### Crystals that contain calcium: maximum zone-centre phonon frequency without LO shift, mean nearest-neighbour distance and band gap

For 9 crystals that contain calcium, the maximum zone-centre phonon frequency without LO shift, mean nearest-neighbour distance and band gap were calculated with LDA using SIESTA, and the results are given below.

| crystal | structure | max. phonon at Γ, no LO shift (cm⁻¹) | mean nearest-neighbour distance (Å) | band gap (eV) |
|---|---|---|---|---|
| CaPb2Bi2 | P-3m1 | 122.9 | 3.22 | 0.00 |
| CaInAs | P6_3/mmc | 229.4 | 3.02 | 0.00 |
| Ca2SeS | P-6m2 | 245.6 | 2.78 | 2.57 |
| SrCaAsI | Pmm2 | 251.8 | 2.87 | 0.67 |
| Ca3SnSe | Pm-3m | 342.2 | 2.88 | 0.00 |
| Ca3TeC | Pm-3m | 372.5 | 2.65 | 0.00 |
| Ca2MgPN | P4/mmm | 613.8 | 2.38 | 0.00 |
| CaZrN2 | R-3m | 618.7 | 2.29 | 0.28 |
| CaCuO2 | P4/mmm | 640.9 | 2.03 | 0.00 |

As a tendency, the mean nearest-neighbour distance was smaller for crystals with a higher maximum zone-centre phonon frequency without LO shift. Ca3SnSe and Ca2SeS did not follow this tendency. Ca3SnSe had the higher maximum zone-centre phonon frequency without LO shift of the two (342.2 cm⁻¹ against 245.6 cm⁻¹), but its mean nearest-neighbour distance of 2.88 Å was larger than the 2.78 Å of Ca2SeS.